# Calculated Poisson's ratio, mean nearest-neighbour distance and transverse speed of sound of crystals that contain bismuth

The following 10 crystals that contain bismuth were calculated with LDA, using SIESTA 5.4.2. For each crystal the table shows the Poisson's ratio, mean nearest-neighbour distance and transverse speed of sound.

| crystal | structure | Poisson's ratio | mean nearest-neighbour distance (Å) | transverse speed of sound (km/s) |
|---|---|---|---|---|
| Bi3Sb5 | R3m | 0.2826 | 2.956 | 1.69 |
| YPdBi | half-Heusler | 0.2963 | 2.850 | 2.16 |
| NaLi5Bi2 | P3m1 | 0.1874 | 2.782 | 2.11 |
| YNiBi | half-Heusler | 0.2504 | 2.743 | 2.55 |
| BiSbSe3 | C2/m | 0.3035 | 2.740 | 1.69 |
| In2BiP | P-4m2 | 0.3287 | 2.661 | 1.76 |
| BiO2 | C2/c | 0.3114 | 2.144 | 2.37 |
| TiBiO3 | cubic perovskite | 0.3796 | 2.113 | 2.53 |
| LiBiO3 | R3c | 0.2259 | 2.014 | 2.90 |
| LiBiO3 | R-3c | 0.2799 | 1.933 | 2.87 |

Compare YNiBi and TiBiO3. Their transverse speeds of sound are almost equal, 2.55 km/s and 2.53 km/s, while the mean nearest-neighbour distance is 2.743 Å for YNiBi and 2.113 Å for TiBiO3. Crystals with a higher transverse speed of sound mostly have a smaller mean nearest-neighbour distance, though this is a tendency and not a strict rule. YPdBi and BiSbSe3 go against this trend. YPdBi has the higher transverse speed of sound of the two (2.16 km/s against 1.69 km/s), yet its mean nearest-neighbour distance (2.850 Å) is larger than that of BiSbSe3 (2.740 Å). Averaged over the 4 crystals that contain oxygen, the transverse speed of sound is 2.67 km/s. For the remaining crystals the mean is 1.99 km/s.